Point defects in crystals that contain oxygen compared by outward shift of the neighbours and maximum shift of a host atom

Using VASP, the outward shift of the neighbours and maximum shift of a host atom of 7 point defects in crystals that contain oxygen were calculated with LDA. The results are set out in the table below.

```json
[
  {"crystal": "Hf3SnO8", "crystal structure": "P3m1", "defect": "Sn-on-Hf antisite (site 3 of 3), cell of 36 atoms", "mean outward shift of neighbours (Å)": 0.00, "max. shift of a host atom (Å)": 0.021},
  {"crystal": "ReWO6", "crystal structure": "P4/mmm", "defect": "Re vacancy, cell of 31 atoms", "mean outward shift of neighbours (Å)": 0.04, "max. shift of a host atom (Å)": 0.181},
  {"crystal": "Mg7ZnO8", "crystal structure": "Cmmm", "defect": "Mg vacancy (site 3 of 3), cell of 31 atoms", "mean outward shift of neighbours (Å)": 0.14, "max. shift of a host atom (Å)": 0.204},
  {"crystal": "TiSiN2O", "crystal structure": "P2_1", "defect": "Si-on-Ti antisite, cell of 30 atoms", "mean outward shift of neighbours (Å)": -0.15, "max. shift of a host atom (Å)": 0.239},
  {"crystal": "CaHfO2F2", "crystal structure": "R3m", "defect": "Ca vacancy, cell of 23 atoms", "mean outward shift of neighbours (Å)": 0.07, "max. shift of a host atom (Å)": 0.369},
  {"crystal": "ZrPbBi2O6", "crystal structure": "R3", "defect": "Bi vacancy (site 1 of 2), cell of 29 atoms", "mean outward shift of neighbours (Å)": 0.39, "max. shift of a host atom (Å)": 0.602},
  {"crystal": "HfGeO4", "crystal structure": "Cmmm", "defect": "Ge vacancy, cell of 23 atoms", "mean outward shift of neighbours (Å)": 0.26, "max. shift of a host atom (Å)": 0.606}
]
```

As a rule, though not always, the crystals whose maximum shift of a host atom is larger are also those whose outward shift of the neighbours is larger. Compare the Si-on-Ti antisite in TiSiN2O with the Re vacancy in ReWO6. The maximum shift of a host atom of the Si-on-Ti antisite in TiSiN2O is 0.239 Å, that of the Re vacancy in ReWO6 0.181 Å, and yet the outward shift of the neighbours of the Si-on-Ti antisite in TiSiN2O (-0.15 Å) is smaller than that of the Re vacancy in ReWO6 (0.04 Å). Looking down the column for outward shift of the neighbours, we find the largest value for the Bi vacancy in ZrPbBi2O6 (0.39 Å) and the smallest for the Si-on-Ti antisite in TiSiN2O (-0.15 Å).